The work function and density of states near the Fermi level of 6 single layers fill the table below. None of these numbers is measured. VASP 6.6.1 computes them all with r2SCAN+rVV10. The structures come from an earlier relaxation with PBE.

| crystal | work function (eV) | DOS within 0.2 eV of the Fermi level (states/eV per atom) |
|---|---|---|
| TaMoSe4 | 5.6 | 0.518 |
| TaMoS4 | 6.1 | 0.394 |
| Pt3Ge5Se5S3 | 4.3 | 0.369 |
| TiVS4 | 6.0 | 0.314 |
| ZrVS4 | 6.2 | 0.311 |
| HfVS4 | 6.2 | 0.286 |

On average, the work function comes to 6.1 eV for the 3 crystals that contain vanadium and to 5.3 eV for the rest. The table shows an opposing tendency: a higher density of states near the Fermi level usually goes with a smaller work function. The trend does not hold for TaMoSe4 and Pt3Ge5Se5S3. The density of states near the Fermi level of TaMoSe4 (0.518 states/eV per atom) exceeds that of Pt3Ge5Se5S3 (0.369 states/eV per atom), while the work function of TaMoSe4 (5.6 eV) is larger than the 4.3 eV of Pt3Ge5Se5S3.